Computed density, band gap and volume per atom of crystals that contain oxygen

The table below gives the density, band gap and volume per atom of 12 crystals that contain oxygen, all calculated with rev-vdW-DF2+U in VASP.

| crystal | structure | density (g/cm³) | band gap (eV) | volume per atom (Å³) |
|---|---|---|---|---|
| GeSiO3 | cubic perovskite | 5.307 | 2.5 | 9.31 |
| Cr2CoO4 | spinel | 5.058 | 2.5 | 10.64 |
| TiGeO3 | cubic perovskite | 4.713 | 1.9 | 11.87 |
| GeSnO3 | cubic perovskite | 6.045 | 1.7 | 13.15 |
| HfGeO3 | cubic perovskite | 7.325 | 1.5 | 13.56 |
| ZrGeO3 | cubic perovskite | 5.047 | 1.4 | 13.94 |
| ScInCu2O4 | P-3m1 | 5.455 | 1.0 | 13.35 |
| AlInCu2O4 | P-3m1 | 5.781 | 0.9 | 11.95 |
| GaInCu2O4 | P-3m1 | 6.224 | 0.6 | 12.53 |
| ZnCdO2 | P4/mmm | 7.535 | 0.0 | 11.56 |
| V2CoO4 | spinel | 4.910 | 0.0 | 10.86 |
| CoPtO2 | R-3m | 11.516 | 0.0 | 10.31 |

- The volume per atom ranges from 9.31 Å³ for GeSiO3 to 13.94 Å³ for ZrGeO3.
- The volume per atom does not follow the density in any clear way in this set.
- Dividing the mean atomic mass (in u) by the volume per atom (in Å³) and multiplying by 1.6605 gives the density in g/cm³.
- For the 3 crystals that contain cobalt, the volume per atom averages 10.60 Å³. The remaining crystals average 12.36 Å³.